The volume per atom, density, lattice parameter c and lattice parameter b of 6 crystals of space group Pc that contain sulfur follow. They were calculated with SevenNet, using SevenNet-0.

```
crystal       volume per atom (Å³)  density (g/cm³)   c (Å)  b (Å)
Li2MgSnSe3S                  25.54            3.461  10.733   7.23
Li2MgSnSe2S2                 24.60            3.197  10.591   7.14
Li2MgSnS4                    22.87            2.588  10.387   6.94
Li2Ga2S3O                    17.95            3.070   9.365   6.48
Li2Ga2SO3                    13.21            3.668   8.695   5.57
SnSeS                        31.86            3.991   6.768   8.49
```

In this table the ordering by lattice parameter b matches the ordering by volume per atom in every position. SnSeS has the largest volume per atom in the table, 31.86 Å³. Li2Ga2SO3 has the smallest volume per atom, 13.21 Å³.